# Crystals that contain carbon: effective hole mass, effective electron mass and band gap

Calculated values of effective hole mass, effective electron mass and band gap are tabulated for 6 crystals that contain carbon. The method is PBEsol and the program GPAW. The mean atomic mass needs no calculation beyond the formula itself.

| crystal | structure | hole mass (mₑ) | mean atomic mass (u) | electron mass (mₑ) | band gap (eV) |
|---|---|---|---|---|---|
| Mg4CI4 | I4/mmm | 0.51 | 68.54 | 0.1 | 0.30 |
| Al2CS | P3m1 | 0.53 | 24.51 | 0.4 | 1.55 |
| CaCS3 | R-3c | 1.20 | 29.65 | 0.8 | 1.31 |
| ZrSi4C5 | I-4 | 1.29 | 26.36 | 1.0 | 1.76 |
| NaPCO | R3m | 1.26 | 20.49 | 1.5 | 2.61 |
| ZnCdC4S4N4 | I-4 | 3.95 | 29.29 | 2.5 | 3.53 |

Where the effective electron mass is larger, the band gap is mostly larger too. CaCS3 and Al2CS go against this: CaCS3 has the larger effective electron mass (0.8 mₑ against 0.4 mₑ), yet its band gap is smaller (1.31 eV against 1.55 eV). The band gap ranges from 0.30 eV for Mg4CI4 to 3.53 eV for ZnCdC4S4N4.